Listed here are the change in volume per atom and distance to the site's neighbours of 11 point defects in crystals that contain silicon. Each value was computed with MS2 in GPAW.

\begin{tabular}{lrrrr}
\hline
crystal & crystal structure & defect & change in volume (\%) & mean distance to neighbours (Å) \\
\hline
Si2GeSn & P3m1 & 25\% In & 4.544 & 2.75 \\
WSi2 & P6\_222 & 16.7\% As & 3.264 & 2.66 \\
CaAl2Si2 & P-3m1 & 25\% Ga & 1.488 & 2.61 \\
SiGe3 & P3m1 & 16.7\% As & 1.312 & 2.46 \\
Si & R-3m & Sb-doped, −2.4\% biaxial strain in the (111) plane, cell of 32 atoms & 1.032 & 2.53 \\
Ti2W2SiC3 & P-3m1 & 25\% Nb & 0.930 & 2.22 \\
SiGe5 & P6\_3mc & Mn-doped, cell of 36 atoms & 0.543 & 2.44 \\
SiGe7 & P3m1 & 3.57\% Ga & 0.004 & 2.43 \\
Si4Ge7Sn & P3m1 & 25\% P & -0.511 & 2.48 \\
TiSi5C6 & P3m1 & 20\% P & -0.790 & 1.86 \\
Si3Sn & P2/m & 16.7\% P & -1.742 & 2.47 \\
\hline
\end{tabular}

Of these crystals, Si2GeSn with 25% In has the largest distance to the site's neighbours, at 2.75 Å. TiSi5C6 with 20% P has the smallest distance to the site's neighbours, at 1.86 Å. A larger distance to the site's neighbours goes with a larger change in volume per atom in most cases here. This does not hold for Si3Sn with 16.7% P and Ti2W2SiC3 with 25% Nb. Si3Sn with 16.7% P has the larger distance to the site's neighbours of the two, 2.47 Å against 2.22 Å. Its change in volume per atom of -1.742 % is smaller than the 0.930 % of Ti2W2SiC3 with 25% Nb. Compare SiGe3 with 16.7% As and Si3Sn with 16.7% P. Their distance to the site's neighbours is almost equal (2.46 Å and 2.47 Å), but their change in volume per atom is not (1.312 % and -1.742 %).